## A table of mean nearest-neighbour distance, transverse speed of sound and elastic constant C13 for crystals of space group I4/mmm

The table lists the mean nearest-neighbour distance, transverse speed of sound and elastic constant C13 of 20 crystals of space group I4/mmm. All values were calculated with PBEsol in the unnamed plane-wave code.

| crystal | mean nearest-neighbour distance (Å) | transverse speed of sound (km/s) | C13 (GPa) |
|---|---|---|---|
| YSc2AlN4 | 2.1401 | 5.436 | 124 |
| ZrNb2CN2 | 2.1992 | 4.549 | 111 |
| Hf4CN3 | 2.2504 | 3.662 | 108 |
| FeCo4Ni4 | 2.4430 | 3.447 | 190 |
| TiMo2 | 2.6778 | 3.299 | 128 |
| V7Co | 2.5139 | 3.183 | 146 |
| Nb4Sn3 | 2.9078 | 2.898 | 106 |
| HfCu2Si2 | 2.4021 | 2.822 | 123 |
| ThRu2Ge2 | 2.5981 | 2.643 | 114 |
| Ba2Fe2H2Se2O | 2.4266 | 2.354 | 39 |
| Ta3Cu2 | 2.6620 | 2.229 | 149 |
| Ta8Pt | 2.8138 | 2.165 | 174 |
| Ta8W | 2.8031 | 2.138 | 165 |
| ZrPd7As2 | 2.5712 | 2.123 | 156 |
| La2Sb | 3.2760 | 2.097 | 37 |
| Ta8Au | 2.8185 | 2.086 | 171 |
| Ba2HfSe4 | 2.7542 | 2.058 | 27 |
| TaNb7 | 2.8262 | 1.888 | 143 |
| LuAu2 | 2.9280 | 1.738 | 92 |
| K2Na2I2O | 2.5835 | 1.606 | 12 |

The largest mean nearest-neighbour distance in the table belongs to La2Sb (3.2760 Å). The smallest mean nearest-neighbour distance belongs to YSc2AlN4 (2.1401 Å). The mean nearest-neighbour distance largely runs against the transverse speed of sound. Crystals with a higher transverse speed of sound mostly show a smaller mean nearest-neighbour distance.

An exception is Nb4Sn3. Its transverse speed of sound of 2.898 km/s is higher than the 1.606 km/s of K2Na2I2O. Its mean nearest-neighbour distance of 2.9078 Å is larger than the 2.5835 Å of K2Na2I2O. The transverse speed of sound of ZrPd7As2 (2.123 km/s) is close to that of La2Sb (2.097 km/s). The mean nearest-neighbour distance, however, is 2.5712 Å for ZrPd7As2 and 3.2760 Å for La2Sb.